# Point defects in crystals that contain silicon: density of states near the Fermi level, defect formation energy and maximum shift of a host atom

This table covers density of states near the Fermi level, defect formation energy and maximum shift of a host atom for 14 point defects in crystals that contain silicon. The numbers come from calculations. They were run in the unnamed code with PBEsol.

<table>
<tr><th>crystal</th><th>crystal structure</th><th>defect</th><th>DOS within 0.4 eV of the Fermi level (states/eV per atom)</th><th>defect formation energy (eV)</th><th>max. shift of a host atom (Å)</th></tr>
<tr><td>TaSi2C3</td><td>P3m1</td><td>Ta vacancy (site 1 of 2), cell of 47 atoms</td><td>0.182</td><td>3.9</td><td>0.174</td></tr>
<tr><td>W4Si5Ge3</td><td>Amm2</td><td>W vacancy (next to 1 Ge and 9 Si), cell of 23 atoms</td><td>0.236</td><td>3.3</td><td>0.065</td></tr>
<tr><td>PdSi</td><td>Pnma</td><td>Si vacancy, cell of 31 atoms</td><td>0.251</td><td>1.1</td><td>0.099</td></tr>
<tr><td>Si2Ge7Sn</td><td>R3m</td><td>Ge-on-Sn antisite, cell of 40 atoms</td><td>0.062</td><td>-0.3</td><td>0.154</td></tr>
<tr><td>Ti3WSi8</td><td>Amm2</td><td>W-on-Ti antisite (site 2 of 2), cell of 36 atoms</td><td>0.409</td><td>2.0</td><td>0.217</td></tr>
<tr><td>CoNiSi4</td><td>C2/m</td><td>Ni vacancy, cell of 35 atoms</td><td>0.207</td><td>2.6</td><td>0.123</td></tr>
<tr><td>Ti3VSi4</td><td>Pmmm</td><td>Si-on-V antisite, cell of 32 atoms</td><td>0.618</td><td>0.7</td><td>0.175</td></tr>
<tr><td>NiPdSi4</td><td>R-3m</td><td>C interstitial, cell of 25 atoms</td><td>0.293</td><td>2.6</td><td>0.524</td></tr>
<tr><td>Si9GeC4</td><td>Cm</td><td>Si vacancy (site 5 of 9), cell of 41 atoms</td><td>0.139</td><td>1.3</td><td>0.485</td></tr>
<tr><td>PdPtSiGe</td><td>Pmc2_1</td><td>Pt interstitial, cell of 33 atoms</td><td>0.272</td><td>1.3</td><td>0.381</td></tr>
<tr><td>CoAuSi2</td><td>Pmn2_1</td><td>Au vacancy, cell of 31 atoms</td><td>0.369</td><td>0.0</td><td>0.508</td></tr>
<tr><td>Ta2SiGe</td><td>Pmm2</td><td>Ge vacancy, cell of 31 atoms</td><td>0.451</td><td>2.5</td><td>0.102</td></tr>
<tr><td>CoNi3Si8</td><td>Cmmm</td><td>Si vacancy (next to 2 Co, 2 Ni and 6 Si), cell of 23 atoms</td><td>0.265</td><td>1.9</td><td>0.063</td></tr>
<tr><td>PtIrSiGe</td><td>Pmc2_1</td><td>N interstitial, cell of 33 atoms</td><td>0.204</td><td>2.5</td><td>0.408</td></tr>
</table>

The defect formation energy and the maximum shift of a host atom show no clear relation in this table. The C interstitial in NiPdSi4 has the largest maximum shift of a host atom in the table, at 0.524 Å. The Si vacancy in CoNi3Si8 has the smallest, at 0.063 Å.